The volume per atom and maximum atomic spin moment of 10 crystals that contain sulfur are given below. These values come from calculations with PBE+U in VASP 6.6.1.

```
crystal,volume per atom (Å³),max. spin moment of an atom (μB)
Co2SO6 (P4_2/mnm),9.1,2.99
NaMnS2O8 (P321),13.7,4.38
CsCrS2O8 (P321),16.9,2.87
Eu3Hf2S7 (Cccm),25.2,6.74
NiS2O5 (C2/c),12.9,1.81
RbCoS2O8 (C2/m),15.9,3.13
RbMnSO4 (P2_1/c),18.4,4.69
Na2Co2SO6 (P-1),11.0,2.67
Gd2SeS2 (Pnma),23.7,6.87
NaGd3GeS7 (P6_3),21.5,6.86
```

The volume per atom ranges from 9.1 Å³ for Co2SO6 to 25.2 Å³ for Eu3Hf2S7. So Eu3Hf2S7 has the largest value, and Co2SO6 has the smallest. Compare any two crystals in the table. In most cases, the one with the larger volume per atom also has the larger maximum atomic spin moment. An exception to the trend: CsCrS2O8 has a larger volume per atom than NaMnS2O8 (16.9 Å³ against 13.7 Å³), but a smaller maximum atomic spin moment (2.87 μB against 4.38 μB).